This table collects calculated volume per atom and density for 15 crystals of space group Cmmm that contain oxygen, obtained with PBE in the unnamed plane-wave code. The mean atomic mass in the table is not a calculated result but follows directly from the formula.

```
crystal  volume per atom (Å³)  mean atomic mass (u)  density (g/cm³)
MgZn5O6                  10.1                    37             6.15
SiGeO4                    8.9                    27             5.14
HfTi3O8                  11.2                    38             5.56
HfSnO4                   12.8                    60             7.84
Zn3CdO                   18.4                    65             5.85
SnBi2O                   23.0                   138             9.97
HfSiO4                   10.4                    45             7.19
CeHf3O8                  13.6                    67             8.17
MgZn3O4                  10.0                    36             5.89
NaTaO                    14.5                    73             8.37
MgCd3O4                  12.7                    53             6.98
Na2Al2O                  29.3                    23             1.31
Sr5AlO2                  27.4                    62             3.77
SrTa2O5                  12.6                    66             8.70
ZnTe3O                   24.9                    93             6.20
```

The highest density belongs to SnBi2O, at 9.97 g/cm³, while Na2Al2O has the lowest, at 1.31 g/cm³. As a tendency, the density increases with the mean atomic mass, so crystals with a higher mean atomic mass mostly show a higher density. The tendency does not hold for Sr5AlO2 and MgZn5O6. Although the mean atomic mass of Sr5AlO2 is higher (62 u against 37 u), its density is lower (3.77 g/cm³ against 6.15 g/cm³). The atoms of Sr5AlO2 take up more room than those of MgZn5O6, at 27.4 Å³ against 10.1 Å³. This is why Sr5AlO2 is the less dense of the two, even though its atoms are heavier. The tendency also fails for Zn3CdO and HfSiO4. Although Zn3CdO has the higher mean atomic mass, 65 u against 45 u for HfSiO4, its density of 5.85 g/cm³ is lower than that of HfSiO4, which is 7.19 g/cm³. Compared with HfSiO4, the crystal Zn3CdO has heavier atoms but still the lower density. Its larger volume per atom, 18.4 Å³ against 10.4 Å³, accounts for this.